For each of 10 crystals that contain magnesium, the table gives mean nearest-neighbour distance, elastic constant C44 and elastic constant C12. These are RPBE results obtained with SIESTA 5.4.2.

```
crystal             mean nearest-neighbour distance (Å)  C44 (GPa)  C12 (GPa)
MgGeN2 (P3m1)                                      1.92         51       76.0
Mg2SeS (P-4m2)                                     2.56         28       24.0
MgSe (zinc blende)                                 2.64         27       38.4
MgSi3 (P-6m2)                                      2.68         20       48.2
Mg2Zn3Cd2Se7 (R3m)                                 2.57         16       35.6
MgSnAs2 (R3m)                                      2.66         15       35.0
MgCd3Se2S2 (P3m1)                                  2.61         13       40.4
MgCd3 (P-6m2)                                      3.11         11       26.7
MgTe (wurtzite)                                    2.85         11       27.3
MgHgTeSe (R3m)                                     2.72         10       28.7
```

In most cases, the higher the elastic constant C44, the smaller the mean nearest-neighbour distance. One exception: MgSi3, with elastic constant C44 20 GPa, has a mean nearest-neighbour distance of 2.68 Å, while MgCd3Se2S2, with elastic constant C44 13 GPa, has 2.61 Å. So MgSi3 has the higher elastic constant C44 but its mean nearest-neighbour distance is larger. The largest mean nearest-neighbour distance belongs to MgCd3, at 3.11 Å. The smallest belongs to MgGeN2, at 1.92 Å.